## Computed minimum direct gap and electron affinity for films that contain aluminium

The table below lists the minimum direct gap and electron affinity of 9 films that contain aluminium, all calculated with PBEsol+D3(BJ) in VASP. Geometry: relaxed with PBEsol prior to the calculations recorded here.

| crystal | crystal structure | film | minimum direct gap (eV) | electron affinity (eV) |
|---|---|---|---|---|
| AlN(10-10) | wurtzite | 8.1 Å | 2.6 | 3.2 |
| AlBN2(11-20) | P3m1 | 5.7 Å | 2.3 | 2.8 |
| GaAlAs2(010) | Pmc2_1 | 6.9 Å | 1.3 | 3.9 |
| Al3InSb3As(11-20) | R3m | 4.3 Å | 1.0 | 3.5 |
| AlGaInAs3(10-10) | – | 7 Å, As at the surface | 0.9 | 4.0 |
| AlGa3In2As6(10-10) | P31m | 18.4 Å | 0.7 | 4.2 |
| AlGaInP3(11-20) | P3m1 | 5.9 Å | 0.6 | 5.0 |
| AlGaAsN(11-20) | P3m1 | 10.6 Å | 0.3 | 4.2 |
| Al2Ga2In2Sb3As3(10-10) | – | 7 Å, Sb at the surface | 0.1 | 3.9 |

A larger minimum direct gap tended to go with a smaller electron affinity in this table. AlGa3In2As6(10-10) and Al2Ga2In2Sb3As3(10-10) were one exception. Although AlGa3In2As6(10-10) had the larger minimum direct gap (0.7 eV, against 0.1 eV for Al2Ga2In2Sb3As3(10-10)), its electron affinity of 4.2 eV was larger than the 3.9 eV of Al2Ga2In2Sb3As3(10-10). Averaged over the 6 crystals that contain gallium, the electron affinity was 4.2 eV, against 3.2 eV for the rest. The electron affinity was largest for AlGaInP3(11-20) (5.0 eV) and smallest for AlBN2(11-20) (2.8 eV).